**A computational survey of Fermi velocity and net spin moment per atom in crystals of space group P3m1**

Using VASP at the SCAN level, I obtained the Fermi velocity and net spin moment per atom for 13 crystals of space group P3m1, as tabulated below. The structures used here had been relaxed beforehand with PBE, a different method.

<table>
<tr><th>crystal</th><th>mean Fermi velocity (×10⁵ m/s)</th><th>net moment per atom (μB)</th></tr>
<tr><td>Co2NCl</td><td>1.6</td><td>0.981</td></tr>
<tr><td>MnFe2Co</td><td>2.5</td><td>2.502</td></tr>
<tr><td>TaCrCo</td><td>2.6</td><td>1.271</td></tr>
<tr><td>MnFe2Ni</td><td>2.7</td><td>2.309</td></tr>
<tr><td>MnFe2Pt</td><td>3.1</td><td>2.434</td></tr>
<tr><td>Fe2NiPt</td><td>3.3</td><td>1.729</td></tr>
<tr><td>TaCoMo</td><td>4.0</td><td>0.744</td></tr>
<tr><td>TaCrN2</td><td>4.0</td><td>0.373</td></tr>
<tr><td>TaCoRe</td><td>4.5</td><td>0.722</td></tr>
<tr><td>NiCu2Pt</td><td>5.0</td><td>0.285</td></tr>
<tr><td>FeRhBiAs</td><td>5.1</td><td>0.718</td></tr>
<tr><td>NiAg2Pt</td><td>6.3</td><td>0.289</td></tr>
<tr><td>MnRhBiAs</td><td>6.6</td><td>1.068</td></tr>
</table>

Crystals with a larger net spin moment per atom tend to have a lower Fermi velocity. An exception: MnRhBiAs has a larger net spin moment per atom than TaCrN2 (1.068 μB against 0.373 μB), yet its Fermi velocity of 6.6 ×10⁵ m/s is higher than the 4.0 ×10⁵ m/s of TaCrN2. The net spin moment per atom ranges from 0.285 μB for NiCu2Pt to 2.502 μB for MnFe2Co.